# Results for crystals of four elements: band gaps

Listed below are the band gaps of 10 crystals of four elements, as calculated with LDA using GPAW. All calculations were performed on structures previously relaxed with r2SCAN. The mean atomic mass is given for reference and is derived from the chemical formula alone. No conclusion about the synthesis of all of these crystals can be drawn from calculations of this type, and some of them have been described only on paper.

| crystal | mean atomic mass (u) | band gap (eV) |
|---|---|---|
| TaW3Si4Ge4 (Cm) | 95 | 0.0 |
| BaCaSO (Cmcm) | 56 | 2.0 |
| AlGa3B2N6 (Cm) | 28 | 2.9 |
| Ag2WSnO6 (R-3) | 61 | 1.9 |
| ZnCu2PbS4 (Ama2) | 66 | 0.0 |
| Zr2TiGeO8 (Cm) | 36 | 3.1 |
| BaAg2SnS4 (I222) | 75 | 0.3 |
| Zr2HfNiSi4 (Pm) | 66 | 0.0 |
| Zn2Cd9HgS12 (Cm) | 72 | 0.8 |
| NbW2Si4Ge2 (Fmm2) | 80 | 0.0 |

Among the crystals in the table, 3 contain oxygen. Their mean band gap is 2.3 eV, while that of the others is 0.6 eV. The band gaps and mean atomic masses in the table are broadly anticorrelated: crystals with a larger band gap mostly show a lower mean atomic mass. One deviation from the trend is found when BaAg2SnS4 is compared with ZnCu2PbS4: with a larger band gap (0.3 eV against 0.0 eV), BaAg2SnS4 nevertheless has a mean atomic mass that is higher (75 u against 66 u).